### Crystals of space group Cm: effective electron mass and band gap

Below are effective electron mass and band gap for 6 crystals of space group Cm. The values were computed with vdW-DF-cx, using SIESTA 5.4.2. Structures: relaxed with PBE prior to these calculations.

| crystal | electron mass (mₑ) | band gap (eV) |
|---|---|---|
| ScAl2GaB2N6 | 1.68 | 2.095 |
| Sc2AlGaInN5 | 0.53 | 1.697 |
| Sc3GaB2N6 | 1.55 | 1.694 |
| Sc2Ga2InN5 | 0.20 | 1.663 |
| MgZn4CdO6 | 0.17 | 0.883 |
| GaAlSb2 | 0.03 | 0.477 |

In most cases, the larger the effective electron mass, the larger the band gap. Compare Sc3GaB2N6 and Sc2AlGaInN5: effective electron mass 1.55 mₑ against 0.53 mₑ, band gap 1.694 eV against 1.697 eV. Here the larger effective electron mass comes with a band gap that is smaller. Effective electron mass ranges from 0.03 mₑ for GaAlSb2 to 1.68 mₑ for ScAl2GaB2N6.